## Computed minimum direct gaps for a set of crystals that contain oxygen

For 15 crystals that contain oxygen, the minimum direct gaps were calculated with vdW-DF3-opt2 in Quantum ESPRESSO 7.5, and the table gathers the results. The atomic positions and cell shapes were taken from r2SCAN relaxations done beforehand. One column stands apart: the mean atomic mass follows from the composition, not from the calculations.

| crystal | mean atomic mass (u) | minimum direct gap (eV) |
|---|---|---|
| Ca3MgO4 (Cmmm) | 26 | 3.9 |
| Li3SbO4 (P-43n) | 26 | 2.5 |
| MgZn3O4 (Cmmm) | 36 | 1.3 |
| InGaZnO4 (R3m) | 45 | 1.2 |
| Sr2Ca2BiSbO (I4mm) | 86 | 0.9 |
| LaTaO4 (C2/c) | 64 | 4.3 |
| MgCdO2 (R3m) | 42 | 0.8 |
| W3MoO12 (I4mm) | 52 | 0.4 |
| YTaO4 (C2/c) | 56 | 4.3 |
| K3SbO4 (P-43n) | 38 | 2.7 |
| Ba3SrNi4O8 (Imm2) | 54 | 0.3 |
| Na3SbO4 (P-43n) | 32 | 2.4 |
| LaTaO4 (Cmc2_1) | 64 | 3.5 |
| ScGa2InO6 (Imm2) | 40 | 2.4 |
| V2O5 (Pmmn) | 26 | 2.1 |

Knowing the minimum direct gap of a crystal here says little about its mean atomic mass. Splitting the table helps: the 3 entries that contain tantalum average 4.0 eV in minimum direct gap, the remaining ones 1.7 eV.